The table lists the minimum optical phonon frequency and bulk modulus of 6 crystals that contain sulfur, calculated with PET-MAD-S 1.6 in UPET 0.3.1.

| crystal | structure | min. optical phonon at Γ (cm⁻¹) | bulk modulus (GPa) |
|---|---|---|---|
| CdS2 | Pa-3 | 55.75 | 62.13 |
| Cu2HgSiS4 | I-4 | 46.20 | 73.87 |
| ZnCd4S5 | Imm2 | 40.18 | 62.47 |
| MgCd3SeS3 | Pm | 39.42 | 56.95 |
| Na6LiAuS4 | C2/m | -33.81 | 29.66 |
| Ba2ZnWS6 | Fm-3m | -64.27 | 74.32 |

A clear connection between the bulk modulus and the minimum optical phonon frequency is not apparent in these data. Imaginary phonon frequencies are listed as negative numbers in the table. Their presence means that the structure is not stable in this form.